## Results for crystals of space group P4/nmm: volume per atom and maximum zone-centre phonon frequency without LO shift

This table gives calculated values of the volume per atom and maximum zone-centre phonon frequency without LO shift for 13 crystals of space group P4/nmm. All calculations were carried out with PBEsol in Quantum ESPRESSO.

| crystal | volume per atom (Å³) | max. phonon at Γ, no LO shift (cm⁻¹) |
|---|---|---|
| KCdSb | 30.9 | 143.8 |
| LaTeCl | 27.4 | 236.1 |
| KCuTe | 26.1 | 153.1 |
| BaAuTeF | 23.5 | 227.4 |
| BaZnSbF | 23.3 | 242.7 |
| NaMgAs | 22.8 | 308.1 |
| CaZnSbF | 19.3 | 267.1 |
| CsLaMoO5 | 18.5 | 876.5 |
| NaCuSe | 18.4 | 190.1 |
| WSiAs | 15.2 | 454.2 |
| TiRu | 14.5 | 309.9 |
| Li2TiSiO5 | 10.1 | 987.6 |
| NaLiO | 10.1 | 586.0 |

On the whole, the maximum zone-centre phonon frequency without LO shift is lower where the volume per atom is larger. Compare BaZnSbF with NaCuSe: BaZnSbF has the larger volume per atom (23.3 Å³ against 18.4 Å³) but the higher maximum zone-centre phonon frequency without LO shift (242.7 cm⁻¹ against 190.1 cm⁻¹).

CsLaMoO5 likewise does not follow the trend when set against TiRu. Its volume per atom is larger (18.5 Å³ versus 14.5 Å³), whereas its maximum zone-centre phonon frequency without LO shift is higher (876.5 cm⁻¹ versus 309.9 cm⁻¹). Compare CsLaMoO5 and NaCuSe. Their volumes per atom are close, 18.5 Å³ and 18.4 Å³, yet their maximum zone-centre phonon frequencies without LO shift are not: 876.5 cm⁻¹ for CsLaMoO5 against 190.1 cm⁻¹ for NaCuSe. For the 3 crystals that contain oxygen, the mean volume per atom comes to 12.9 Å³. For all other crystals it is 22.1 Å³.

Calculations of this kind do not tell us whether all of these crystals can actually be made, and some of them exist only on paper.